For 6 crystals that contain antimony, the density and estimated Vickers hardness were calculated with PBEsol in VASP. The results are listed in the table below. A calculated result does not establish that a crystal can be made, and some of the crystals considered here exist only on paper.

```
crystal      structure  density (g/cm³)  estimated Vickers hardness (GPa)
Al4SbAs2P          R3m             3.58                               5.6
Al3SbAsP        C222_1             3.56                               5.5
Al2Ga3Sb4As         Cm             4.96                               4.8
Ga2InSbAs2        Imm2             5.53                               4.8
In3SbAsP          P3m1             5.40                               3.6
InSb          wurtzite             5.67                               3.1
```

As a rule, a higher estimated Vickers hardness goes with a lower density, though not in every case. The tendency does not hold for Al4SbAs2P and Al3SbAsP. The estimated Vickers hardness of Al4SbAs2P, 5.6 GPa, is higher than that of Al3SbAsP, 5.5 GPa, but its density, 3.58 g/cm³, is higher than the 3.56 g/cm³ of Al3SbAsP. Of the crystals in the table, 3 contain indium. Their mean density is 5.53 g/cm³, against 4.03 g/cm³ for the remaining crystals. The density is highest for InSb (5.67 g/cm³) and lowest for Al3SbAsP (3.56 g/cm³).